Density and volume per atom for a set of crystals that contain germanium

For 14 crystals that contain germanium, the density and volume per atom were calculated with optB88-vdW, using CP2K, and are given below. No calculation was needed for the mean atomic mass, which followed from the formula.

| crystal | density (g/cm³) | mean atomic mass (u) | volume per atom (Å³) |
|---|---|---|---|
| ZnGeS2 (P4mm) | 3.85 | 50.5 | 21.803 |
| GeIBr (P3m1) | 4.62 | 93.1 | 33.473 |
| GeSn3Se3S5 (Pm) | 4.74 | 68.8 | 24.113 |
| Ti3AlGe2 (P6_3/mmc) | 4.79 | 52.6 | 18.267 |
| Ge2BiSbSe5 (R3m) | 5.77 | 96.8 | 27.845 |
| GeSb2Te4 (I-4m2) | 5.84 | 118.1 | 33.572 |
| Zr2SiGe (C2/m) | 6.11 | 70.8 | 19.255 |
| GeSn6C7 (R3m) | 6.11 | 62.1 | 16.874 |
| GeSn6C5 (P3m1) | 6.29 | 70.4 | 18.603 |
| GeBiSbSe4 (R3m) | 6.36 | 102.8 | 26.828 |
| Nb2Mo2Si5Ge3 (Amm2) | 6.69 | 61.3 | 15.223 |
| VWSi3Ge (Cm) | 7.73 | 65.3 | 14.031 |
| Hf3GeO8 (Immm) | 8.60 | 61.3 | 11.840 |
| Ta3Ge (Pm-3n) | 14.71 | 153.9 | 17.370 |

Of the crystals in the table, Ta3Ge had the highest density, at 14.71 g/cm³, and ZnGeS2 the lowest, at 3.85 g/cm³. Where the density was higher, the volume per atom was usually smaller. GeSb2Te4 and ZnGeS2 went against this. With a density of 5.84 g/cm³, GeSb2Te4 exceeded ZnGeS2, at 3.85 g/cm³, yet the volume per atom of GeSb2Te4 was 33.572 Å³ and thus larger than the 21.803 Å³ of ZnGeS2. For GeSb2Te4 the mean atomic mass was 118.1 u, and for ZnGeS2 it was 50.5 u. This difference made GeSb2Te4 the denser of the two, even though its volume per atom was larger.